Indium-doped crystals compared by distance to the site's neighbours, density of states near the Fermi level and change in volume per atom

This table covers 11 indium-doped crystals and gives distance to the site's neighbours, density of states near the Fermi level and change in volume per atom for each. The values come from PBEsol calculations run in GPAW.

```
crystal,crystal structure,defect,mean distance to neighbours (Å),DOS within 0.4 eV of the Fermi level (states/eV per atom),change in volume (%)
SiGe3Sn2,P3m1,"In-doped, cell of 24 atoms",2.5758,0.1,-0.23
VSiC2,R3m,"In-doped, cell of 28 atoms",2.1926,0.4,2.46
Mg2CdSnSe4,P4/mmm,"In-doped, cell of 32 atoms",2.8294,0.1,0.53
MoC,P6_3/mmc,"In-doped, cell of 32 atoms",2.3438,0.4,1.66
TiSi,Cmmm,"In-doped, +0.8% biaxial strain in the (010) plane, cell of 32 atoms",2.8067,0.6,1.53
Au,hcp,"In-doped, cell of 36 atoms",2.9100,0.3,0.29
Y5Si3,P6_3/mcm,"In-doped, cell of 32 atoms",3.2251,0.7,1.47
LiAuSn2,P-3m1,"In-doped, cell of 36 atoms",2.9728,0.3,1.98
CdSiTeC,R3m,"In-doped, cell of 28 atoms",2.2174,0.2,0.19
Ge2Sn,P3m1,"In-doped, cell of 24 atoms",2.6135,0.1,1.36
Si7Sn,P3m1,"In-doped, cell of 32 atoms",2.5230,0.1,1.65
```

No clear link between density of states near the Fermi level and distance to the site's neighbours appears here.